## Crystals of space group R3, computed density, formation energy and band gap

This table holds calculated density, formation energy and band gap for 20 crystals of space group R3. The calculations used PBE+D3(BJ) as implemented in VASP.

\begin{tabular}{lrrr}
\hline
crystal & density (g/cm³) & formation energy (eV/atom) & band gap (eV) \\
\hline
Pt3Te5Se & 10.3 & -0.385 & 0.00 \\
Pt3Se5S & 9.6 & -0.389 & 0.00 \\
Pt3Se4S2 & 9.4 & -0.399 & 0.00 \\
GaIn3O6 & 7.0 & -1.689 & 1.26 \\
VRhGe2Te6 & 6.8 & -0.176 & 0.00 \\
TaNbH2Se6 & 6.7 & -0.310 & 0.00 \\
AlIn3O6 & 6.6 & -1.965 & 1.68 \\
ZrHfTiSe6 & 6.3 & -1.250 & 0.00 \\
MgCdGeSnO6 & 6.3 & -1.816 & 1.48 \\
GaIn3Se6 & 6.0 & -0.455 & 0.00 \\
AlGa3O6 & 5.8 & -2.198 & 3.18 \\
Bi3SbI12 & 5.7 & -0.757 & 2.15 \\
SnBi2S6 & 5.3 & -0.190 & 0.00 \\
BiSbBr6 & 4.9 & -0.905 & 2.38 \\
GaIn3S6 & 4.8 & -0.645 & 0.43 \\
BSbN2 & 4.3 & -0.357 & 2.36 \\
CdPO3 & 3.8 & -1.455 & 1.38 \\
TiPbCl6 & 3.5 & -1.496 & 2.01 \\
Sc2Br3F3 & 3.5 & -2.861 & 3.02 \\
MgSO & 3.0 & -1.568 & 2.13 \\
\hline
\end{tabular}

Down the group, in the series GaIn3O6 1.26 eV, GaIn3S6 0.43 eV, GaIn3Se6 0.00 eV, the band gap decreases step by step. A larger band gap mostly goes with a lower formation energy in this table. BSbN2 has a larger band gap than ZrHfTiSe6 (2.36 eV against 0.00 eV). Its formation energy is nevertheless higher: −0.357 eV/atom against −1.250 eV/atom. The mean band gap is 0.00 eV among the 6 crystals that contain selenium and 1.68 eV among the others.